Summary of calculated Fermi velocity and density of states near the Fermi level in crystals that contain silicon

For 8 crystals that contain silicon, the table gives the Fermi velocity and density of states near the Fermi level. These are calculated values, obtained with PBE in SIESTA 5.4.2. The structures used here come from an earlier relaxation with PBEsol.

```
crystal	structure	mean Fermi velocity (×10⁵ m/s)	DOS within 0.2 eV of the Fermi level (states/eV per atom)
Si3C	P3m1	5.58	0.24
VSi2	I4/mmm	5.10	0.40
NbVSi2	Pmmm	4.96	0.64
W2SiGe	P-6m2	4.73	0.32
TiPdSi2	Pmmm	4.58	0.46
TiIrSi2	Pmmm	4.38	0.53
NbNiSi2	Pmmm	4.21	0.50
TiSi	rock salt	3.50	0.29
```

The Fermi velocity spans from 3.50 ×10⁵ m/s for TiSi to 5.58 ×10⁵ m/s for Si3C. In this table there is no clear relation between the density of states near the Fermi level and the Fermi velocity. Averaged over the 3 crystals that contain titanium, the Fermi velocity is 4.15 ×10⁵ m/s. For the rest of the table it is 4.92 ×10⁵ m/s.